Calculated volume per atom, maximum zone-centre phonon frequency without LO shift, density and minimum optical phonon frequency for crystals of two elements

The table lists volume per atom, maximum zone-centre phonon frequency without LO shift, density and minimum optical phonon frequency for 11 crystals of two elements. All values were calculated with r2SCAN+rVV10 in the unnamed plane-wave code.

```
crystal  structure  volume per atom (Å³)  max. phonon at Γ, no LO shift (cm⁻¹)  density (g/cm³)  min. optical phonon at Γ (cm⁻¹)
VS2       P6_3/mmc                17.716                                   443             3.60                             31.2
PbO         P4/nmm                19.831                                   421             9.35                             86.0
PbS         P4/nmm                25.864                                   175             7.68                             57.6
InS           C2/m                23.474                                   302             5.20                             63.5
VSe2      P6_3/mmc                20.623                                   357             5.61                             23.1
CaF2      fluorite                13.248                                   337             3.26                            272.4
CrCl3          R-3                22.091                                   376             2.98                            118.6
TaS2      P6_3/mmc                19.392                                   405             7.00                             25.3
InSe           R3m                29.437                                   228             5.47                             40.4
PdBi2       I4/mmm                24.580                                   101            11.81                             38.1
SnO         Pmn2_1                19.030                                   527             5.88                            103.2
```

Of all the crystals here, InSe has the largest volume per atom. Its value is 29.437 Å³. The smallest volume per atom is that of CaF2, 13.248 Å³. In most cases, the maximum zone-centre phonon frequency without LO shift is lower when the volume per atom is larger. This is a tendency, not a law. Not every crystal fits. PbO has a larger volume per atom than CaF2 (19.831 Å³ against 13.248 Å³), but a higher maximum zone-centre phonon frequency without LO shift (421 cm⁻¹ against 337 cm⁻¹). Look also at InSe and PdBi2. With 29.437 Å³, InSe has the larger volume per atom of the two, while PdBi2 has 24.580 Å³. In maximum zone-centre phonon frequency without LO shift, though, InSe comes out higher, with 228 cm⁻¹ against 101 cm⁻¹ for PdBi2.